**Crystals that contain oxygen: density of states near the Fermi level and maximum atomic spin moment**

So we have 11 crystals that contain oxygen. For each, the table shows the density of states near the Fermi level and maximum atomic spin moment, calculated with SCAN. The code was VASP. The structures weren't relaxed with the same method. That was done beforehand with PBEsol.

\begin{tabular}{lrr}
\hline
crystal & DOS within 0.2 eV of the Fermi level (states/eV per atom) & max. spin moment of an atom (μB) \\
\hline
SmNiO3 (cubic perovskite) & 1.3 & 5.062 \\
BaSrRu2O6 (P4/mmm) & 1.0 & 0.001 \\
NdV2PbO5 (P4/mmm) & 0.8 & 2.825 \\
HfVO4 (R-3m) & 0.5 & 1.131 \\
ScTiAl2O6 (R3) & 0.4 & 0.885 \\
Mn3CuO4 (R-3m) & 0.3 & 4.458 \\
LaFe2SbO6 (R32) & 0.3 & 3.832 \\
SrCaRu2O6 (Amm2) & 0.3 & 1.431 \\
HfRuPb2O6 (I4/m) & 0.3 & 1.398 \\
TiRuPb2O6 (I4/m) & 0.2 & 1.392 \\
Ba2NbFeO6 (P4/mmm) & 0.1 & 4.002 \\
\hline
\end{tabular}

Sort by the maximum atomic spin moment and look at the density of states near the Fermi level. It jumps around. No clear relation. For the density of states near the Fermi level, the two ends are SmNiO3 at 1.3 states/eV per atom and Ba2NbFeO6 at 0.1 states/eV per atom. These results say nothing about whether the crystals can be made. Some of them have only been proposed on paper.